This entry collects the effective electron mass and band gap of 6 crystals of four elements. The values are results of SCAN calculations performed with GPAW. The crystal structures had previously been relaxed with rev-vdW-DF2, and these calculations were made on the relaxed structures. It should be understood that the mean atomic mass follows from the formula and is not a calculated result.

| crystal | structure | electron mass (mₑ) | mean atomic mass (u) | band gap (eV) |
|---|---|---|---|---|
| ScGe2SbTe5 | P3m1 | 0.30 | 106 | 0.36 |
| SnPbI2F2 | P4mm | 0.38 | 103 | 1.85 |
| Ge3SnTe2Se2 | Pm | 0.20 | 94 | 0.51 |
| CaSnI2F2 | P4mm | 0.43 | 75 | 2.39 |
| GaAsP2S6 | P2_1 | 0.85 | 40 | 1.02 |
| Al2B2PN3 | Pmm2 | 0.45 | 19 | 1.88 |

The values of effective electron mass lie between 0.20 mₑ, found for Ge3SnTe2Se2, and 0.85 mₑ, found for GaAsP2S6. Taken as a whole, the table shows a lower mean atomic mass for crystals whose effective electron mass is larger. An exception is found in ScGe2SbTe5 and Ge3SnTe2Se2. The effective electron mass of ScGe2SbTe5 is larger (0.30 mₑ against 0.20 mₑ), but its mean atomic mass, at 106 u, is higher than that of Ge3SnTe2Se2, at 94 u. The 3 crystals that contain tin have a mean effective electron mass of 0.34 mₑ, while the remaining crystals have a mean of 0.53 mₑ.